The table lists the band gap and lattice parameter a of 13 crystals of space group Pmn2_1 that contain oxygen, calculated with LDA in VASP. Unlike the other columns, the mean atomic mass follows directly from the formula.

| crystal | band gap (eV) | a (Å) | mean atomic mass (u) |
|---|---|---|---|
| FeHO2 | 0.00 | 2.7497 | 22 |
| SiGeO4 | 3.23 | 2.7725 | 27 |
| TiGeO4 | 1.63 | 2.8918 | 31 |
| NbVO4 | 0.00 | 2.9117 | 35 |
| InHO2 | 2.14 | 3.2611 | 37 |
| TaVO4 | 0.00 | 2.9568 | 49 |
| SiPbO4 | 0.44 | 3.0073 | 50 |
| TaNbO5 | 1.95 | 3.8113 | 51 |
| ZrWO5 | 0.87 | 3.8177 | 51 |
| WSnO5 | 0.59 | 3.7789 | 55 |
| GePbO4 | 0.24 | 3.1228 | 57 |
| HfWO5 | 0.66 | 3.8116 | 63 |
| TaSO | 0.00 | 3.0866 | 76 |

FeHO2 sits at the bottom in lattice parameter a with 2.7497 Å. ZrWO5 sits at the top with 3.8177 Å. In most cases, the mean atomic mass is higher where the lattice parameter a is larger. One case against the trend: for ZrWO5 the lattice parameter a is 3.8177 Å and the mean atomic mass is 51 u, for TaSO the lattice parameter a is 3.0866 Å and the mean atomic mass is 76 u. The larger lattice parameter a here comes with the lower mean atomic mass. Band gaps calculated with LDA are usually smaller than measured ones.